Density of states near the Fermi level, substitution energy and maximum atomic spin moment across iron-doped crystals

For 12 iron-doped crystals, the table gives the density of states near the Fermi level, substitution energy and maximum atomic spin moment as calculated with PBE in Quantum ESPRESSO 7.5.

```
crystal  crystal structure                      defect  DOS within 0.4 eV of the Fermi level (states/eV per atom)  substitution energy (eV)  max. spin moment of an atom (μB)
ZrTiN2                R-3m  Fe-doped, cell of 28 atoms                                                       0.39                       3.6                               3.0
Ni                     fcc  Fe-doped, cell of 27 atoms                                                       1.40                      −0.4                               2.9
Al4CuPt               I422  Fe-doped, cell of 24 atoms                                                       0.44                       1.0                               2.7
Ir                     fcc  Fe-doped, cell of 27 atoms                                                       0.96                      −0.3                               2.5
Zn2NiPd               Pmmm  Fe-doped, cell of 32 atoms                                                       0.40                       1.6                               2.4
TaRu3           Cu3Au type  Fe-doped, cell of 32 atoms                                                       1.11                       0.2                               2.1
BaPtSi               P2_13  Fe-doped, cell of 24 atoms                                                       0.40                       2.8                               2.0
VB2                 P6/mmm  Fe-doped, cell of 24 atoms                                                       0.43                       2.3                               1.9
TaCo2          cubic Laves  Fe-doped, cell of 24 atoms                                                       1.41                       0.0                               1.7
RuMo               WC type  Fe-doped, cell of 36 atoms                                                       0.96                       0.5                               1.6
PtRhO4                Cmmm  Fe-doped, cell of 24 atoms                                                       0.56                      −2.3                               1.3
CoSi             CsCl type  Fe-doped, cell of 32 atoms                                                       0.61                      −0.2                               1.1
```

Fe-doped TaCo2 has the highest density of states near the Fermi level in the table, 1.41 states/eV per atom, and Fe-doped ZrTiN2 the lowest density of states near the Fermi level, 0.39 states/eV per atom. A higher substitution energy tends to go with a lower density of states near the Fermi level. One exception is Fe-doped TaRu3 compared with Fe-doped PtRhO4: a higher substitution energy (0.2 eV against −2.3 eV), but a higher density of states near the Fermi level (1.11 states/eV per atom against 0.56 states/eV per atom). The 3 crystals that contain platinum have a mean density of states near the Fermi level of 0.47 states/eV per atom, the others one of 0.85 states/eV per atom.

Only neutral defects are considered, and the pure elements serve as the source and sink for exchanged atoms.